## Crystals of space group C2/c: band gaps

Below, the table shows the band gaps of 7 crystals of space group C2/c, as we calculate them with WC in GPAW 26.7.0. The calculations use crystal structures that we relax beforehand with PBE. We obtain the mean atomic mass from the formula, not from the calculations. Measured band gaps are usually larger than those that WC predicts.

```
crystal	band gap (eV)	mean atomic mass (u)
RbFeTe2	0.264	99
Cs3GaP2	1.124	88
Zr3HfO8	4.064	48
Li2HfO3	4.316	40
Ni4B3	0.000	38
Li2ZrO3	3.842	26
Li2TiO3	3.072	18
```

For this set of crystals, knowing the mean atomic mass tells us little about the band gap. At 4.316 eV, the band gap of Li2HfO3 is the largest band gap in the table. The smallest band gap belongs to Ni4B3, with 0.000 eV.